Calculated change in volume per atom and substitution energy of point defects in crystals that contain zirconium

Listed: change in volume per atom and substitution energy of 13 point defects in crystals that contain zirconium, computed with PET-OMAD-S in UPET.

```
crystal,crystal structure,defect,change in volume (%),substitution energy (eV)
ZrTiC2,R-3m,"Hf-doped, cell of 28 atoms",1.59,-0.198
ZrSiS,P4/nmm,"Sn-doped, −2.4% biaxial strain in the (001) plane, cell of 24 atoms",1.37,5.019
ZrSi2,Cmcm,"Sn-doped, +1.2% biaxial strain in the (001) plane, cell of 30 atoms",0.91,0.500
ZrHfC2,R-3m,"Y-doped, +1% biaxial strain in the (0001) plane, cell of 32 atoms",0.70,1.838
ZrAl3,I4/mmm,"Ga-doped, cell of 36 atoms",-0.19,-0.090
ZrTaC2,P4/mmm,"Mo-doped, −1.6% biaxial strain in the (001) plane, cell of 32 atoms",-0.20,1.693
Zr2SeC,R-3m,"Hf-doped, cell of 28 atoms",-0.20,0.161
ZrTi3Si4,Pm,"Hf-doped, cell of 32 atoms",-0.25,0.197
ZrHfN2,P4/mmm,"Ta-doped, cell of 32 atoms",-0.54,1.657
ZrTe,WC type,"Ti-doped, cell of 36 atoms",-0.61,0.623
ZrN,NiAs type,"Nb-doped, cell of 36 atoms",-0.69,1.141
ZrNb3C4,R-3m,"Ti-doped, cell of 32 atoms",-1.35,0.219
ScZrAgSe4,Imma,"N-doped, cell of 56 atoms",-1.83,0.844
```

The substitution energy and the change in volume per atom vary independently of each other in this set, as far as can be seen. The change in volume per atom ranges from −1.83 % for N-doped ScZrAgSe4 to 1.59 % for Hf-doped ZrTiC2. The mean change in volume per atom is 0.68 % for the 3 crystals that contain silicon and −0.33 % for all others. Defect energies are for neutral defects, with atoms exchanged with the pure elements.